The table below lists the electron affinity, ionisation energy and minimum direct gap of 11 films that contain silicon. All values were calculated with HSE06@PBE in GPAW. Structures were relaxed with PBEsol first, and the properties were then calculated on those fixed structures with a different method.

| crystal | crystal structure | film | electron affinity (eV) | ionisation energy (eV) | minimum direct gap (eV) |
|---|---|---|---|---|---|
| HfSiC2(11-20) | P6_3mc | 5.0 Å | 3.35 | 4.26 | 0.916 |
| SiGeO4(001) | P-42_1m | 11.2 Å | 4.91 | 7.80 | 2.886 |
| HfSiO4(110) | I4_1/amd | 9.3 Å | 2.88 | 9.18 | 6.291 |
| Si2Sn(11-20) | P3m1 | 8.2 Å, H-capped | 3.21 | 4.98 | 1.770 |
| SiO2(001) | C2/c | 10.3 Å | 4.15 | 8.03 | 3.878 |
| Mg2Si(111) | antifluorite | 14.6 Å | 2.63 | 3.52 | 1.761 |
| Si5Ge(11-20) | P3m1 | 3.9 Å, H-capped | 2.64 | 5.49 | 2.844 |
| Si5Sn(100) | I-4m2 | 5.9 Å, H-capped | 3.19 | 4.92 | 1.734 |
| SiGe(11-20) | P3m1 | 7.8 Å, H-capped | 3.13 | 4.96 | 1.832 |
| Al2SiO5(001) | Cmcm | 13.6 Å | 2.34 | 9.20 | 6.890 |
| Si2Ge(11-20) | P3m1 | 5.9 Å, H-capped | 3.00 | 5.16 | 2.157 |

The minimum direct gap does not appear to depend in any clear way on the electron affinity for these crystals. The largest electron affinity in the table belongs to SiGeO4(001), at 4.91 eV. At the other end, Al2SiO5(001) has the smallest electron affinity, at 2.34 eV.